**Crystals of space group Cmmm and their calculated density, formation energy and volume per atom**

Calculations with UPET 0.3.1 at the PET-OMat-S level yielded the density, formation energy and volume per atom reported below for 16 crystals of space group Cmmm. Unlike the other columns, the mean atomic mass was obtained from the formula rather than from the calculations.

| crystal | density (g/cm³) | mean atomic mass (u) | formation energy (eV/atom) | volume per atom (Å³) |
|---|---|---|---|---|
| Zr3TiN4 | 6.79 | 47 | -1.77 | 11.6 |
| ZrTi3N4 | 5.87 | 36 | -1.75 | 10.3 |
| Ti3CN2 | 5.19 | 31 | -1.51 | 9.8 |
| HfNi4AsP | 9.68 | 74 | -0.63 | 12.7 |
| CaMgHfGe2 | 6.16 | 78 | -0.47 | 20.9 |
| Al3Cu2Ir | 8.25 | 67 | -0.46 | 13.4 |
| Ga2Tl2Te3Se | 6.67 | 126 | -0.42 | 31.4 |
| TaWSi4 | 9.29 | 80 | -0.35 | 14.2 |
| TiNbGe2 | 7.09 | 72 | -0.33 | 16.8 |
| Ta3Ga | 14.45 | 153 | -0.09 | 17.6 |
| FeNi | 8.46 | 57 | -0.03 | 11.2 |
| NbW2 | 15.20 | 154 | -0.03 | 16.8 |
| AlW | 11.32 | 105 | 0.02 | 15.5 |
| FeMo | 9.18 | 76 | 0.13 | 13.7 |
| FeW | 14.28 | 120 | 0.16 | 13.9 |
| Ag3Rh | 10.61 | 107 | 0.17 | 16.7 |

The volume per atom is largest for Ga2Tl2Te3Se (31.4 Å³) and smallest for Ti3CN2 (9.8 Å³). In general, a larger volume per atom goes along with a higher mean atomic mass in this set. For TiNbGe2 and FeW the tendency does not hold. With 16.8 Å³, the volume per atom of TiNbGe2 is larger than the 13.9 Å³ of FeW, yet its mean atomic mass, 72 u, is lower than 120 u. For the 3 crystals that contain nitrogen, the mean volume per atom amounts to 10.6 Å³, whereas the other crystals have a mean of 16.5 Å³.